# Computed values for crystals with the bcc structure: density of states near the Fermi level, lattice parameter a and Fermi velocity

Each row of the table is one of 8 crystals with the bcc structure. The density of states near the Fermi level, lattice parameter a and Fermi velocity are given for each. The calculations used PBEsol+SOC and were run in VASP.

```
crystal  DOS within 0.2 eV of the Fermi level (states/eV per atom)  a (Å)  mean Fermi velocity (×10⁵ m/s)
Ag                                                             0.3  3.224                            13.6
Na                                                             0.5  4.170                            10.6
Li                                                             0.5  3.446                             8.3
K                                                              0.8  5.212                             8.1
Rb                                                             0.9  5.565                             7.3
Ta                                                             1.4  3.279                             5.9
Hf                                                             1.8  3.481                             4.0
Ti                                                             2.2  3.208                             3.1
```

Now compare density of states near the Fermi level and Fermi velocity. Crystals with a higher density of states near the Fermi level mostly have a lower Fermi velocity. This is a tendency, not a strict rule. For Ti the density of states near the Fermi level is 2.2 states/eV per atom. No crystal in the table goes above that. For Ag it is 0.3 states/eV per atom, and none goes below.